Ionisation energy and minimum direct gap for a set of films that contain strontium

For 7 films that contain strontium, the ionisation energy and minimum direct gap were calculated with r2SCAN, using VASP 6.6.1, and are given in the following table. Before these calculations, the structures were relaxed with LDA.

| crystal | crystal structure | film | ionisation energy (eV) | minimum direct gap (eV) |
|---|---|---|---|---|
| SrO(110) | rock salt | 3.6 Å | 3.2 | 2.228 |
| Ba2SrS3(001) | – | 9 Å, Ba at the surface | 3.7 | 2.314 |
| SrAgAs(11-20) | P6_3/mmc | 6.7 Å | 4.1 | 0.164 |
| SrPb2S3(001) | – | 9 Å, Pb at the surface | 4.6 | 1.408 |
| SrS(001) | rock salt | 14.8 Å | 4.7 | 2.770 |
| BaSrSnO4(001) | – | 13 Å, Sr at the surface | 4.8 | 3.515 |
| SrCa2S3(001) | – | 9 Å, Ca at the surface | 5.3 | 2.960 |

A higher ionisation energy goes, as a rule, with a larger minimum direct gap. A counterexample is provided by SrAgAs(11-20) and SrO(110). The ionisation energy is 4.1 eV for SrAgAs(11-20) and 3.2 eV for SrO(110), so that of SrAgAs(11-20) is higher. The minimum direct gap is 0.164 eV for SrAgAs(11-20) and 2.228 eV for SrO(110), so that of SrAgAs(11-20) is smaller. The tendency is also violated by SrPb2S3(001) relative to Ba2SrS3(001). With 4.6 eV, the ionisation energy of SrPb2S3(001) is higher than the 3.7 eV of Ba2SrS3(001), whereas the minimum direct gap of SrPb2S3(001) is smaller, at 1.408 eV against 2.314 eV. With respect to the ionisation energy, the extremes are SrCa2S3(001) at 5.3 eV and SrO(110) at 3.2 eV.